### Volume per atom, density and formation energy of crystals of space group P3m1 that contain tin

For 15 crystals of space group P3m1 that contain tin I calculated the volume per atom, density and formation energy with PBEsol in VASP 6.6.1. The results are in the table that follows. Mean atomic mass is fixed by the formula, so it is not a result of these calculations.

| crystal | volume per atom (Å³) | density (g/cm³) | formation energy (eV/atom) | mean atomic mass (u) |
|---|---|---|---|---|
| CdAu3Sn | 20.7 | 13.22 | -0.13 | 164.41 |
| AgAuPdSn | 20.3 | 10.85 | 0.08 | 132.49 |
| AuPd2Sn | 17.4 | 12.60 | -0.02 | 132.13 |
| Cu3Au3Sn5Bi | 20.8 | 10.52 | -0.12 | 132.01 |
| In3CuAu2Sn6 | 24.5 | 8.54 | -0.04 | 126.18 |
| TaSn2B | 20.3 | 8.77 | 0.48 | 107.29 |
| Cu2AgSn2 | 18.2 | 8.63 | 0.04 | 94.48 |
| Ge2SnSe3 | 23.3 | 5.95 | -0.30 | 83.48 |
| Si5Sn7 | 27.9 | 4.81 | 0.20 | 80.95 |
| Si4Ge7Sn5 | 25.4 | 4.95 | 0.11 | 75.89 |
| ZrGeSnC | 19.5 | 6.28 | 0.40 | 73.64 |
| ZrHfSnS6 | 20.9 | 5.13 | -0.94 | 64.53 |
| BeSnSeS | 23.6 | 4.21 | -0.51 | 59.69 |
| Si4GeSn | 22.8 | 3.69 | 0.11 | 50.61 |
| Si8Ge3Sn | 21.7 | 3.59 | 0.07 | 46.77 |

No crystal in the table exceeds Si5Sn7 in volume per atom (27.9 Å³), and none falls below AuPd2Sn (17.4 Å³). Density and volume per atom broadly move in opposite directions. Most crystals with a higher density have a smaller volume per atom. An example against the trend: CdAu3Sn has a higher density than Cu2AgSn2, 13.22 g/cm³ compared with 8.63 g/cm³, and still a larger volume per atom, 20.7 Å³ compared with 18.2 Å³. Although CdAu3Sn has the larger volume per atom, it is denser than Cu2AgSn2 because its atoms are heavier on average, 164.41 u against 94.48 u. Averaged over the 4 crystals that contain silicon, the volume per atom is 24.4 Å³, against 20.9 Å³ for the rest.